Table of gap between filled and empty levels and maximum atomic spin moment for point defects in crystals that contain nitrogen

The gap between filled and empty levels and maximum atomic spin moment of 8 point defects in crystals that contain nitrogen are given in the table. All of them were obtained from calculations with PBE0 in the unnamed plane-wave code. Before these calculations, the structures were relaxed with r2SCAN, which is a different method from the one used for the values here.

```json
[
  {"crystal": "CaCN2", "crystal structure": "R-3m", "defect": "C vacancy, cell of 51 atoms", "gap between filled and empty levels (eV)": 3.55, "max. spin moment of an atom (μB)": 0.354},
  {"crystal": "AlGa2In3N6", "crystal structure": "P3m1", "defect": "Fe-doped, cell of 36 atoms", "gap between filled and empty levels (eV)": 1.89, "max. spin moment of an atom (μB)": 3.760},
  {"crystal": "CuPN2", "crystal structure": "I-42d", "defect": "Te-doped, cell of 32 atoms", "gap between filled and empty levels (eV)": 1.68, "max. spin moment of an atom (μB)": 0.199},
  {"crystal": "YSc3AlN5", "crystal structure": "Cm", "defect": "Mn-doped, cell of 30 atoms", "gap between filled and empty levels (eV)": 1.97, "max. spin moment of an atom (μB)": 3.507},
  {"crystal": "ScAlN2", "crystal structure": "Pna2_1", "defect": "Al vacancy, cell of 31 atoms", "gap between filled and empty levels (eV)": 1.69, "max. spin moment of an atom (μB)": 0.533},
  {"crystal": "ScInN2", "crystal structure": "P3m1", "defect": "C-doped, cell of 36 atoms", "gap between filled and empty levels (eV)": 2.16, "max. spin moment of an atom (μB)": 0.492},
  {"crystal": "InN", "crystal structure": "wurtzite", "defect": "In vacancy, cell of 35 atoms", "gap between filled and empty levels (eV)": 0.61, "max. spin moment of an atom (μB)": 0.647},
  {"crystal": "AlBN2", "crystal structure": "Pmc2_1", "defect": "Pb-doped, cell of 32 atoms", "gap between filled and empty levels (eV)": 1.78, "max. spin moment of an atom (μB)": 0.194}
]
```

The gap between filled and empty levels is largest for the C vacancy in CaCN2 (3.55 eV) and smallest for the In vacancy in InN (0.61 eV). I could not find any clear connection between the gap between filled and empty levels and the maximum atomic spin moment in these crystals.